The mean nearest-neighbour distance, minimum optical phonon frequency and maximum zone-centre phonon frequency without LO shift of 11 crystals that contain ruthenium were computed in UPET at the PET-OMAD-S level and are listed here. The mean atomic mass comes from the chemical formula, not from the calculations.

| crystal | structure | mean nearest-neighbour distance (Å) | min. optical phonon at Γ (cm⁻¹) | max. phonon at Γ, no LO shift (cm⁻¹) | mean atomic mass (u) |
|---|---|---|---|---|---|
| RuWSi2 | Heusler | 2.58 | 146.0 | 319.45 | 85.27 |
| TiAlRu | Amm2 | 2.58 | -45.5 | 498.33 | 58.64 |
| AlAg2Ru2As | P4mm | 2.49 | 62.0 | 338.34 | 86.63 |
| Hf2Ru5N7 | C2/m | 2.09 | -314.4 | 589.66 | 68.60 |
| Sc2Ru2SiGe | Pmn2_1 | 2.54 | 101.2 | 367.27 | 65.46 |
| Al2Ru | P-3m1 | 2.54 | 170.1 | 358.93 | 51.68 |
| NiPt2Ru | P4/mmm | 2.67 | 108.5 | 223.01 | 137.48 |
| Al3NiRhRu | P4mm | 2.53 | 119.9 | 375.12 | 57.27 |
| NbRuN2 | Pmm2 | 2.11 | -53.5 | 588.14 | 55.50 |
| AlRu | NiAs type | 2.56 | 89.1 | 369.89 | 64.03 |
| Al2Ru | antifluorite | 2.51 | 277.0 | 324.93 | 51.68 |

Al2Ru (antifluorite) has the highest minimum optical phonon frequency, 277.0 cm⁻¹, while Hf2Ru5N7 has the lowest, -314.4 cm⁻¹. As the minimum optical phonon frequency increases, the maximum zone-centre phonon frequency without LO shift mostly decreases. The tendency fails for Al3NiRhRu and AlAg2Ru2As. Although Al3NiRhRu has the higher minimum optical phonon frequency, 119.9 cm⁻¹ against 62.0 cm⁻¹, its maximum zone-centre phonon frequency without LO shift of 375.12 cm⁻¹ is higher than the 338.34 cm⁻¹ of AlAg2Ru2As.

Negative values in the phonon table denote imaginary frequencies. They show that the structure is not stable in this form.